Calculated formation energy, lattice parameter b, mean nearest-neighbour distance and band gap of crystals of space group Imm2 that contain oxygen

For each of 6 crystals of space group Imm2 that contain oxygen, the table shows the formation energy, lattice parameter b, mean nearest-neighbour distance and band gap. These are calculated values (TPSS, VASP).

| crystal | formation energy (eV/atom) | b (Å) | mean nearest-neighbour distance (Å) | band gap (eV) |
|---|---|---|---|---|
| SiCO4 | −1.7499 | 7.6264 | 1.438 | 5.844 |
| SiGe2SnO8 | −1.9141 | 6.4077 | 1.859 | 1.628 |
| SnSiO4 | −2.1125 | 9.2213 | 1.699 | 2.969 |
| SiGeO4 | −2.1703 | 8.9824 | 1.651 | 3.901 |
| TiSiO4 | −2.9260 | 9.6564 | 1.675 | 3.860 |
| HfSiO4 | −3.1142 | 9.9612 | 1.705 | 5.128 |

SiCO4 has the largest band gap in the table, at 5.844 eV. SiGe2SnO8 has the smallest band gap, at 1.628 eV. The mean nearest-neighbour distance mostly goes down as the band gap goes up. The tendency does not hold for HfSiO4 and TiSiO4. With 5.128 eV, HfSiO4 has a larger band gap than TiSiO4 (3.860 eV), while its mean nearest-neighbour distance, 1.705 Å, is larger than that of TiSiO4 (1.675 Å).